## Selected crystals of space group P6_3/mmc: calculated Sommerfeld coefficient, maximum instantaneous d-shell moment and maximum lasting d-shell moment

This table contains calculated Sommerfeld coefficient, maximum instantaneous d-shell moment and maximum lasting d-shell moment for 14 crystals of space group P6_3/mmc. Method: PBEsol+DMFT. Code: w2dynamics 1.1.5 on the bands of Quantum ESPRESSO 7.5. Crystal structures were relaxed beforehand with PBEsol. DMFT describes the paramagnet at 600 K.

| crystal | Sommerfeld coefficient γ (mJ/(K²·mol of atoms)) | max. instantaneous moment of a d shell (μB) | max. lasting moment of a d shell (μB) |
|---|---|---|---|
| HfNbN2 | 1.261 | 1.58 | 0.0 |
| PdCN2 | 0.929 | 1.06 | 0.2 |
| InNi3 | 6.120 | 1.00 | 0.2 |
| Mn3Pt | 1.658 | 2.07 | 0.3 |
| Co2Si | 3.376 | 1.42 | 0.3 |
| Mn3Ir | 4.655 | 2.07 | 0.4 |
| CsNbCl3 | 1.292 | 1.67 | 0.4 |
| VCuO2 | 3.489 | 1.81 | 0.7 |
| TiAg3 | 4.933 | 1.86 | 0.9 |
| Mn3Si | 12.247 | 2.25 | 1.2 |
| Fe3Ge | 23.899 | 2.11 | 1.3 |
| Mn3Al | 15.995 | 2.38 | 1.4 |
| Mn3Ge | 19.418 | 2.43 | 1.6 |
| Fe3Sn | 35.862 | 2.25 | 1.6 |

The table shows a broad positive relation between maximum lasting d-shell moment and maximum instantaneous d-shell moment: a larger maximum lasting d-shell moment usually accompanies a larger maximum instantaneous d-shell moment. The trend does not hold for VCuO2 relative to Mn3Pt: maximum lasting d-shell moment 0.7 μB against 0.3 μB, maximum instantaneous d-shell moment 1.81 μB against 2.07 μB. The crystal with the larger maximum lasting d-shell moment thus has the smaller maximum instantaneous d-shell moment.